We look at 8 crystals that contain vanadium in this table. The columns hold the maximum atomic spin moment and maximum zone-centre phonon frequency without LO shift. Every value was calculated with the unnamed plane-wave code using rVV10.

```
crystal,max. spin moment of an atom (μB),"max. phonon at Γ, no LO shift (cm⁻¹)"
VTe2 (P6_3/mmc),1.01,271.9
VSe2 (P6_3/mmc),0.94,319.1
VSbS4 (P-6m2),0.87,346.2
V3Se2S4 (P-3m1),0.74,386.0
VS2 (P6_3/mmc),0.79,403.6
VW3Se2S6 (P3m1),0.72,408.6
VFeP2S6 (C2),2.96,541.1
VClO (Pmmn),1.50,588.1
```

In this table, knowing the maximum zone-centre phonon frequency without LO shift of a crystal tells you little about its maximum atomic spin moment. The two are not clearly linked. Start with the extremes. VFeP2S6 has the largest maximum atomic spin moment in the table, at 2.96 μB. VW3Se2S6 has the smallest, at 0.72 μB. Here is a simple series: VS2 0.79 μB, VSe2 0.94 μB, VTe2 1.01 μB. Going down the group, the maximum atomic spin moment increases every time.